**Results for crystals of two elements: volume per atom and formation energy**

The table lists the volume per atom and formation energy of 7 crystals of two elements, calculated with r2SCAN+rVV10 in the unnamed code.

```
crystal,structure,volume per atom (Å³),formation energy (eV/atom)
Pd2Si,P-62m,13.97,-0.7008
WB,I4_1/amd,10.29,-0.3912
InAg,R-3m,20.25,0.0084
MoTe2,P6_3mc,26.08,-0.2977
Sc2O3,C2/m,11.94,-3.8460
ZrC,WC type,13.51,-0.3118
MgSc,CsCl type,23.13,-0.0544
```

As a tendency, the formation energy was higher for crystals with a larger volume per atom. Against this tendency, the formation energy of MoTe2 (-0.2977 eV/atom) was lower than that of InAg (0.0084 eV/atom), even though its volume per atom was larger (26.08 Å³ against 20.25 Å³).